**Data set of sheets that contain magnesium with band gap, ionisation energy and mean nearest-neighbour distance**

Listed below are the band gap, ionisation energy and mean nearest-neighbour distance of 17 sheets that contain magnesium, as calculated with PBE+D3(BJ) in VASP.

```
crystal,form,band gap (eV),ionisation energy (eV),mean nearest-neighbour distance (Å)
MgCl2,2 layers,5.94,8.194,2.502
MgCdCl4,2 layers,4.10,7.894,2.540
MgZnBr4,3 layers,3.42,7.089,2.640
Mg2SnBr6,single layer,2.90,6.307,2.717
MgPb3I8,2 layers,2.52,6.093,3.105
MgHgI4,single layer,1.94,6.149,2.775
MgZnCl4,3 layers,4.37,7.895,2.479
MgIn2Se4,single layer,0.83,5.295,2.583
MgCd2Cl6,3 layers,3.87,7.927,2.549
Mg2Br3Cl,single layer,4.92,7.307,2.605
Mg2ZnCl6,single layer,5.07,8.044,2.485
MgI2,4 layers,3.57,6.321,2.912
CaMgCl4,2 layers,5.32,8.072,2.553
Mg4I5Br3,single layer,3.71,6.387,2.782
MgZnI4,2 layers,1.99,6.162,2.867
MgBr2,single layer,4.85,7.319,2.675
MgAl2S4,2 layers,2.09,5.323,2.259
```

Sorting by ionisation energy brings out a trend: the band gap is mostly larger where the ionisation energy is higher, even if not in every case. Against this tendency, MgCd2Cl6 has a higher ionisation energy than Mg2Br3Cl (7.927 eV against 7.307 eV) but a smaller band gap (3.87 eV against 4.92 eV). Of all entries, MgCl2 has the highest ionisation energy (8.194 eV) and MgIn2Se4 the lowest (5.295 eV). For the crystals that contain chlorine, 7 in number, the mean ionisation energy is 7.905 eV. The rest come to 6.245 eV.